The table below gives effective hole mass and band gap for 8 crystals of space group R-3, all calculated with PBE using CP2K 2026.2. Structure relaxation was done earlier with PBEsol, and I kept those structures here. I expect the PBE band gaps to be on the small side, since PBE usually gives smaller gaps than measurement.

```
crystal,hole mass (mₑ),band gap (eV)
CrIn6O12,5.4,0.88
Sr2Zr7O16,3.0,4.10
Ba2Zr7O16,2.6,3.85
Li2NbSbO6,2.4,2.77
AgPS2,2.1,1.49
Lu3AlO6,2.0,4.49
Li8HfO6,1.3,5.61
La2ScAlO6,1.0,4.66
```

Of all entries, Li8HfO6 has the largest band gap, at 5.61 eV, and CrIn6O12 has the smallest, at 0.88 eV. On the whole, effective hole mass falls as band gap rises in this table, with some exceptions. Sr2Zr7O16 does not fit the trend. Compared with AgPS2, its band gap is larger (4.10 eV against 1.49 eV), while its effective hole mass is larger (3.0 mₑ against 2.1 mₑ).